### Computed formation energy and mean nearest-neighbour distance across crystals that contain indium

This table holds calculated formation energy and mean nearest-neighbour distance for 13 crystals that contain indium. The method was PET-MAD-S 1.6, and the program was UPET. Mean atomic mass comes from the formula, not from the calculations.

| crystal | formation energy (eV/atom) | mean nearest-neighbour distance (Å) | mean atomic mass (u) |
|---|---|---|---|
| In3Au (Pmm2) | −0.03 | 2.98 | 135.36 |
| YSc2In2N5 (I4mm) | −1.23 | 2.26 | 47.85 |
| Al2InBAs4 (R3m) | −0.22 | 2.34 | 59.91 |
| In5AgS8 (F-43m) | −0.75 | 2.53 | 67.03 |
| In3AsPN (P3m1) | −0.11 | 2.37 | 77.39 |
| GaInP2 (R3m) | −0.41 | 2.41 | 61.62 |
| In2Sn (antifluorite) | 0.08 | 3.11 | 116.12 |
| Sc2AlInN4 (Imma) | −1.36 | 2.17 | 35.97 |
| AlIn3AsN3 (R3m) | −0.25 | 2.09 | 61.05 |
| ScAl2InN4 (R3m) | −1.17 | 2.13 | 33.72 |
| InSb (Cmcm) | −0.05 | 2.97 | 118.29 |
| In5Ag2Sn (P4mm) | 0.02 | 3.07 | 113.57 |
| Al3GaInP5 (R3m) | −0.60 | 2.38 | 42.04 |

- The mean nearest-neighbour distance is largest for In2Sn and smallest for AlIn3AsN3. The two values are 3.11 Å and 2.09 Å.
- A higher mean atomic mass usually goes with a larger mean nearest-neighbour distance in this table.
- The trend fails for AlIn3AsN3 against Al3GaInP5. Mean atomic mass: 61.05 u and 42.04 u. Mean nearest-neighbour distance: 2.09 Å and 2.38 Å. The mean nearest-neighbour distance of AlIn3AsN3 is smaller despite the higher mean atomic mass.
- One more exception concerns In3Au and In2Sn. The mean atomic mass is 135.36 u for In3Au and 116.12 u for In2Sn, so it is higher for In3Au. The mean nearest-neighbour distance is 2.98 Å for In3Au and 3.11 Å for In2Sn. So In3Au has the smaller mean nearest-neighbour distance here as well.